Calculated refractive index, bulk modulus, shear modulus and longitudinal speed of sound of crystals of three elements

This entry covers 15 crystals of three elements. Their refractive index, bulk modulus, shear modulus and longitudinal speed of sound were calculated with PBEsol, using VASP.

| crystal | structure | long-wavelength refractive index | bulk modulus (GPa) | shear modulus (GPa) | longitudinal speed of sound (km/s) |
|---|---|---|---|---|---|
| CsKS3 | Cmc2_1 | 2.045 | 16.6 | 8.9 | 3.07 |
| CsNaCl2 | Cmcm | 1.627 | 18.8 | 9.8 | 3.18 |
| CsRb2Cl3 | P-3m1 | 1.681 | 19.5 | 10.7 | 3.03 |
| Mg3TeSe2 | I-4m2 | 2.257 | 43.6 | 13.6 | 4.20 |
| Na4BrCl3 | Pm-3m | 1.631 | 25.4 | 14.5 | 4.22 |
| KLi2Sb | Heusler | 2.879 | 26.5 | 16.1 | 3.87 |
| MgTa2O6 | Amm2 | 1.710 | 60.2 | 17.1 | 4.00 |
| MgZnSe2 | P3m1 | 2.445 | 55.1 | 19.1 | 4.36 |
| AlNO4 | P2_1 | 1.654 | 48.5 | 23.1 | 5.50 |
| LiInO2 | I4_1/amd | 2.100 | 101.6 | 56.5 | 5.50 |
| Sc2CdO4 | spinel | 2.152 | 153.4 | 57.0 | 6.85 |
| SiSn5C6 | P31m | 3.041 | 147.6 | 100.3 | 6.59 |
| BaTiO3 | cubic perovskite | 2.607 | 179.8 | 116.4 | 7.36 |
| HfSi5N8 | F-43m | 2.490 | 275.0 | 144.4 | 9.15 |
| B5As2P3 | R3m | 3.094 | 157.3 | 146.9 | 9.42 |

A higher shear modulus usually goes with a higher refractive index here. This is a tendency, not a strict rule. Compare AlNO4 with Mg3TeSe2. The shear modulus of AlNO4 is higher, at 23.1 GPa versus 13.6 GPa. Its refractive index, at 1.654 versus 2.257, is lower all the same. The refractive index ranges from 1.627 for CsNaCl2 to 3.094 for B5As2P3. Averaged over the 3 crystals that contain chlorine, the refractive index is 1.646. Averaged over all others, it is 2.373.